### Calculated elastic constant C12, Young's modulus and elastic constant C11 of crystals of space group P6_3/mmc

Calculated elastic constant C12, Young's modulus and elastic constant C11 for 12 crystals of space group P6_3/mmc are given in the table. The calculations used MACE-MPA-0 as implemented in MACE.

```
crystal   C12 (GPa)  Young's modulus (GPa)  C11 (GPa)
LiTaO2        130.0                  245.9      338.3
Zr2SeC         86.4                  221.7      271.1
Nb2SiAs        89.7                  200.1      215.0
TaC           307.8                  188.5      348.2
MnFeSi        113.0                  169.5      289.3
ThPt3         155.9                  150.2      285.1
ThPd3         114.7                  137.4      220.2
ScAuSn         98.6                  109.9      167.9
MgAlAu2        77.2                   94.7      161.2
Ga2W          120.5                   86.2      140.7
In2Cu2O5      148.0                   71.5      187.5
MgCu2Si        75.5                   45.4      127.3
```

The highest elastic constant C11 in the table belongs to TaC (348.2 GPa), and the lowest to MgCu2Si (127.3 GPa). Crystals with a higher elastic constant C11 tend to have a higher Young's modulus as well, although the trend is not strict. Compare ThPt3 with Nb2SiAs. The elastic constant C11 is 285.1 GPa for ThPt3 and 215.0 GPa for Nb2SiAs, so it is higher for ThPt3, yet the Young's modulus of ThPt3, 150.2 GPa, is lower than the 200.1 GPa of Nb2SiAs.